Formation energy, lattice parameter a and density across crystals with the spinel structure

We look at 7 crystals with the spinel structure. Their formation energy, lattice parameter a and density were calculated with MACE-MPA-0. The code was MACE 0.3.16. Unlike the other columns, the mean atomic mass is not computed. The formula gives it.

```
crystal	mean atomic mass (u)	formation energy (eV/atom)	a (Å)	density (g/cm³)
MgIn2O4	45	-2.03	9.03	5.727
Zr2CuSe4	80	-1.10	10.97	5.659
Co2CuS4	44	-0.41	9.50	4.791
LiTi2Se4	60	-1.15	10.74	4.484
LiTi2O4	24	-3.00	8.44	3.679
Sc2ZnS4	41	-1.60	10.55	3.207
LiTi2S4	33	-1.37	10.22	2.872
```

Zr2CuSe4 has the largest lattice parameter a, at 10.97 Å. LiTi2O4 has the smallest, at 8.44 Å. As a rule, a higher mean atomic mass comes with a larger lattice parameter a. The rule is not strict. Compare MgIn2O4 with Sc2ZnS4. MgIn2O4 has the higher mean atomic mass: 45 u against 41 u. Its lattice parameter a is smaller, though: 9.03 Å against 10.55 Å. The lattice parameter a rises down the group in LiTi2O4 8.44 Å, LiTi2S4 10.22 Å, LiTi2Se4 10.74 Å. There is no step where it falls.